### Crystals of four elements: calculated minimum direct gap, density and volume per atom

For 15 crystals of four elements we collect here the minimum direct gap, density and volume per atom, obtained from calculations with PBE in GPAW. Unlike the other columns, the mean atomic mass is not calculated but read off from the formula.

```
crystal	structure	minimum direct gap (eV)	mean atomic mass (u)	density (g/cm³)	volume per atom (Å³)
ZrHfSi2O8	I-4m2	5.0	37.82	5.6	11.17
Zr3Hf3Si2O16	C2	4.2	46.72	7.1	10.88
YNbSi2O8	I-4	2.7	30.50	5.0	10.21
TiSi4GeN8	I-4	2.6	24.64	3.8	10.63
BaTiAl2O6	R32	1.7	33.52	5.0	11.19
YBe2N2Cl	P-6m2	1.7	28.40	4.0	11.90
Cs2CaSnBr6	P4/mmm	1.3	90.40	3.8	39.89
Be2CdHgS4	P3m1	1.2	57.41	4.8	19.98
Al2InBN4	P3m1	1.1	29.45	4.5	10.76
Rb2CaHfSe4	C2/m	1.1	88.17	4.9	29.85
Ca4TeCI2	C2/m	1.0	69.22	3.8	30.08
KLiCu2Te2	P-3m1	0.8	71.39	5.0	23.84
Cs2Au2IBr5	Fmm2	0.6	118.62	5.1	38.59
CsY2AsC	P4mm	0.4	79.53	3.8	35.07
GeSnTeSe	P4mm	0.4	99.48	5.8	28.59
```

The volume per atom and the mean atomic mass broadly go together: where the volume per atom is larger, the mean atomic mass is usually higher as well. A counterexample is provided by YBe2N2Cl and Zr3Hf3Si2O16. With a volume per atom of 11.90 Å³, YBe2N2Cl lies above Zr3Hf3Si2O16 at 10.88 Å³, but its mean atomic mass, at 28.40 u, is lower than the 46.72 u found for Zr3Hf3Si2O16. A further exception involves CsY2AsC and GeSnTeSe: CsY2AsC has the larger volume per atom (35.07 Å³ against 28.59 Å³), yet its mean atomic mass is lower than that of GeSnTeSe (79.53 u against 99.48 u). The volume per atom spans a range from 10.21 Å³ for YNbSi2O8 to 39.89 Å³ for Cs2CaSnBr6.